**Values of surface energy and mean nearest-neighbour distance for films with (001) faces**

Below are 6 films with (001) faces with their surface energy and mean nearest-neighbour distance. The values come from calculations with SevenNet-0, run in SevenNet 0.13.0.

```
crystal	crystal structure	film	surface energy (J/m²)	mean nearest-neighbour distance (Å)
CdO(001)	rock salt	12.0 Å	0.517	2.38
SrO(001)	rock salt	7.8 Å	0.488	2.56
CdSnO3(001)	Pnma	11.1 Å	1.045	2.12
Ta2NbC3(001)	I4/mmm	13.3 Å	1.710	2.20
Hf2TiC3(001)	Immm	4.8 Å	3.503	2.21
TiSe(001)	Pnma	6.2 Å	0.472	2.58
```

Crystals with a higher surface energy mostly have a smaller mean nearest-neighbour distance. An exception is Hf2TiC3(001). It has a higher surface energy than CdSnO3(001) (3.503 J/m² and 1.045 J/m²), yet a larger mean nearest-neighbour distance (2.21 Å and 2.12 Å).